The table below covers 7 crystals that contain tellurium. For each one it gives the density, density of states near the Fermi level and Fermi velocity as I computed them with PBE in GPAW 26.7.0.

```
crystal	structure	density (g/cm³)	DOS within 0.2 eV of the Fermi level (states/eV per atom)	mean Fermi velocity (×10⁵ m/s)
InAuTe2	R3m	6.8	0.2	3.96
Zn2TeSe	Amm2	6.0	0.3	4.80
ZnTe	NiAs type	6.7	0.3	5.05
InCuTe2	P4/mmm	7.0	0.5	6.81
IrTe2	CdI2 type	9.9	0.6	5.24
NiPtTe2	P-3m1	10.4	0.6	5.14
InTe	CsCl type	7.0	0.7	7.16
```

The density ranges from 6.0 g/cm³ for Zn2TeSe up to 10.4 g/cm³ for NiPtTe2. In general, the density and the density of states near the Fermi level go up together here. Where the density is higher, the density of states near the Fermi level tends to be higher too. One case that doesn't fit is InAuTe2 compared with Zn2TeSe. The density of InAuTe2 is 6.8 g/cm³ and that of Zn2TeSe is 6.0 g/cm³, but the density of states near the Fermi level of InAuTe2 (0.2 states/eV per atom) is lower than the 0.3 states/eV per atom of Zn2TeSe.